Unnamed-code calculations with PBE provided the volume per atom and density of the 18 crystals of three elements in the table.

| crystal | structure | volume per atom (Å³) | density (g/cm³) |
|---|---|---|---|
| W2MoC4 | P4/mmm | 11.25 | 10.79 |
| KNb2W2 | P4mm | 20.15 | 9.77 |
| Hf2SnO6 | P-3m1 | 11.15 | 9.46 |
| Cd2HgTe3 | P-3m1 | 28.88 | 7.74 |
| Ga4AsN3 | R3m | 14.29 | 5.75 |
| RbTlSe | P4/nmm | 37.18 | 5.49 |
| Al2InN3 | I-4m2 | 12.26 | 4.76 |
| Ga3AlAs4 | P-4m2 | 23.66 | 4.70 |
| KNbO3 | cubic perovskite | 13.06 | 4.58 |
| Ga5As2P3 | I-4m2 | 21.95 | 4.47 |
| As3TeF | P-6m2 | 28.39 | 4.34 |
| Zn5CdS6 | P3m1 | 21.09 | 4.14 |
| Ca3Zr3N2 | P4/mmm | 21.52 | 4.07 |
| ScAl3As4 | P-6m2 | 21.91 | 4.03 |
| MgZrH5 | P4/mmm | 7.78 | 3.68 |
| YAl5N6 | P31m | 11.69 | 3.65 |
| Ca2AgF | P-3m1 | 23.89 | 3.60 |
| ZrZn4N | P6/mmm | 29.36 | 3.46 |

The volume per atom ranges from 7.78 Å³ for MgZrH5 to 37.18 Å³ for RbTlSe. For these crystals, the volume per atom and the density appear unrelated. The density of a crystal equals its mean atomic mass divided by its volume per atom. With the mass in u and the volume in Å³, multiplication by 1.6605 gives the density in g/cm³. Cd2HgTe3 and ZrZn4N have nearly the same volume per atom (28.88 Å³ and 29.36 Å³) but clearly different values of density (7.74 g/cm³ and 3.46 g/cm³). Volumes calculated with PBE tend to exceed measured values by a small amount, so the resulting densities are somewhat low.